# Crystals that contain gold compared by density of states near the Fermi level and maximum zone-centre phonon frequency without LO shift

Take 15 crystals that contain gold. Their density of states near the Fermi level and maximum zone-centre phonon frequency without LO shift were worked out with LDA in the unnamed plane-wave code, and that is what the table shows. Unlike the other columns, the mean atomic mass follows from the formula alone.

| crystal | mean atomic mass (u) | DOS within 0.2 eV of the Fermi level (states/eV per atom) | max. phonon at Γ, no LO shift (cm⁻¹) |
|---|---|---|---|
| AuPb2 (I4/mcm) | 203.79 | 0.35 | 140.6 |
| BaAu5 (P6/mmm) | 187.03 | 0.44 | 177.0 |
| Hf2Au (I4/mmm) | 184.65 | 0.36 | 170.5 |
| SrAu5 (P6/mmm) | 178.75 | 0.37 | 192.5 |
| RbAu5 (P6/mmm) | 178.39 | 0.21 | 181.9 |
| KAu5 (P6/mmm) | 170.66 | 0.20 | 184.9 |
| Cd2Au (I4/mcm) | 140.60 | 0.33 | 197.5 |
| Cd2AgAu (Heusler) | 132.41 | 0.24 | 138.3 |
| CuAu (P4/mmm) | 130.26 | 0.27 | 210.7 |
| NiAuSn8 (C222) | 120.53 | 0.38 | 176.7 |
| Au4C3 (R-3m) | 117.70 | 0.42 | 618.2 |
| Ca2AgAu (Heusler) | 96.25 | 0.64 | 213.1 |
| Mg2AgAu (Heusler) | 88.36 | 0.26 | 265.0 |
| MnAlNiAu (Pmmm) | 84.40 | 0.76 | 331.7 |
| Li2Au (I4/mcm) | 70.28 | 0.30 | 379.5 |

Looking across the table, a higher maximum zone-centre phonon frequency without LO shift tends to come with a lower mean atomic mass. The tendency does not hold for every pair. BaAu5 has the higher maximum zone-centre phonon frequency without LO shift (177.0 cm⁻¹ against 138.3 cm⁻¹ for Cd2AgAu), yet its mean atomic mass of 187.03 u is higher than that of Cd2AgAu, at 132.41 u. Comparing SrAu5 with NiAuSn8 gives another case that breaks the pattern, since SrAu5 has the higher maximum zone-centre phonon frequency without LO shift, 192.5 cm⁻¹ compared with 176.7 cm⁻¹, and yet its mean atomic mass of 178.75 u is higher than the 120.53 u of NiAuSn8. With maximum zone-centre phonon frequencies without LO shift of 177.0 cm⁻¹ and 176.7 cm⁻¹, BaAu5 and NiAuSn8 are practically level, while their mean atomic masses, 187.03 u and 120.53 u, differ clearly.